Point defects in crystals that contain arsenic compared by density of states near the Fermi level and defect formation energy

Each row of the table is one of 9 point defects in crystals that contain arsenic, and the columns give the density of states near the Fermi level and defect formation energy. These values were obtained by calculation with LDA in GPAW 26.7.0.

| crystal | crystal structure | defect | DOS within 0.4 eV of the Fermi level (states/eV per atom) | defect formation energy (eV) |
|---|---|---|---|---|
| ZrAs2 | Pnma | As vacancy (8-fold site), cell of 23 atoms | 0.26 | 1.5 |
| In2SbAs3 | P-6m2 | In-on-Sb antisite, cell of 24 atoms | 0.40 | -0.3 |
| KFe2As2 | I4/mmm | As vacancy, cell of 24 atoms | 0.83 | 3.1 |
| Ga2BiAs | R3m | Ga vacancy (next to 1 As and 3 Bi), cell of 27 atoms | 0.22 | 0.7 |
| AlIn2AsP2 | P-3m1 | As vacancy, cell of 23 atoms | 0.32 | 0.2 |
| AlGa3Sb2As2 | P3m1 | Sb vacancy (site 2 of 2), cell of 31 atoms | 0.11 | 2.3 |
| ZnSiAsP | R3m | As-on-Zn antisite, cell of 28 atoms | 0.18 | 2.0 |
| Ga2InSbAs2 | P3m1 | Ga interstitial, cell of 25 atoms | 0.12 | 1.6 |
| AlInSbAs | P3m1 | Sb-on-Al antisite, cell of 36 atoms | 0.10 | 1.4 |

For density of states near the Fermi level, the table runs from 0.10 states/eV per atom for the Sb-on-Al antisite in AlInSbAs up to 0.83 states/eV per atom for the As vacancy in KFe2As2. Plotting defect formation energy against density of states near the Fermi level for these crystals would give no clear trend. Group the crystals by whether they contain gallium. The 3 that do have a mean density of states near the Fermi level of 0.15 states/eV per atom, the others one of 0.35 states/eV per atom.